### Overview of change in volume per atom and gap between filled and empty levels in point defects in crystals that contain oxygen

Each of the 9 point defects in crystals that contain oxygen in the table was calculated with r2SCAN in the unnamed plane-wave code, and the columns give the resulting change in volume per atom and gap between filled and empty levels.

\begin{tabular}{lrrrr}
\hline
crystal & crystal structure & defect & change in volume (\%) & gap between filled and empty levels (eV) \\
\hline
Y2Si2O7 & C2/m & 12.5\% Ga & 1.57 & 0.46 \\
SiO2 & P4\_12\_12 & Pt-doped, cell of 24 atoms & 3.69 & 0.45 \\
AlBiO3 & R3c & Ti-doped, cell of 40 atoms & -1.68 & 0.94 \\
Y2O3 & C2/m & Si-doped, cell of 45 atoms & 3.02 & 0.84 \\
GeO2 & P4\_2/mnm & Cl-doped, cell of 24 atoms & 8.87 & 0.00 \\
K2CO3 & C2/c & 12.5\% B & 0.61 & 0.35 \\
ZnSnO3 & R-3 & 12.5\% Ta & 0.93 & 0.00 \\
BiVO4 & I4\_1/a & 6.25\% S & 9.20 & 1.92 \\
SnO2 & rutile & 6.25\% Se & 6.03 & 0.83 \\
\hline
\end{tabular}

No clear tendency links the gap between filled and empty levels of these crystals to their change in volume per atom. The largest change in volume per atom in the table belongs to BiVO4 with 6.25% S (9.20 %), the smallest to Ti-doped AlBiO3 (-1.68 %).